The table lists the mean nearest-neighbour distance and electron affinity of 17 films with (0001) faces, calculated with r2SCAN in VASP.

```
crystal,crystal structure,film,mean nearest-neighbour distance (Å),electron affinity (eV)
SnO2(0001),P3_221,6.3 Å,1.9735,6.183
Ge3N4(0001),P6_3/m,7.7 Å,1.7937,5.027
Zr2HfS6(0001),P-3m1,8.7 Å,2.5655,4.710
In2O3(0001),R-3c,9.7 Å,2.0812,4.625
GeO2(0001),P3_221,11.4 Å,1.7376,4.474
ZnSnO3(0001),R-3,9.4 Å,1.9775,4.328
Sc2O3(0001),R-3c,9.6 Å,2.0306,3.781
Fe2O3(0001),R-3c,8.8 Å,1.8732,3.618
Si3N4(0001),P6_3/m,7.3 Å,1.6727,3.579
Ga2O3(0001),R-3c,9.0 Å,1.8782,3.529
ScInO3(0001),R-3,4.8 Å,2.0147,2.952
Na3Bi(0001),P6_3/mmc,4.8 Å,3.0874,2.224
BeF2(0001),P3_121,8.7 Å,1.4990,2.158
LuOF(0001),R-3m,12.4 Å,2.2610,1.698
LuInO3(0001),R-3,9.8 Å,2.1173,1.307
La2O3(0001),P-3m1,12.1 Å,2.4288,1.277
MgSiO3(0001),R-3,4.6 Å,1.8022,0.855
```

With 3.0874 Å, Na3Bi(0001) has the largest mean nearest-neighbour distance of all entries, whereas the mean nearest-neighbour distance of BeF2(0001), 1.4990 Å, is the smallest. A comparison of the mean nearest-neighbour distance and electron affinity columns reveals no consistent trend. A similar mean nearest-neighbour distance does not imply a similar electron affinity: Ge3N4(0001) and MgSiO3(0001) agree closely in mean nearest-neighbour distance (1.7937 Å and 1.8022 Å), yet their electron affinities are 5.027 eV and 0.855 eV.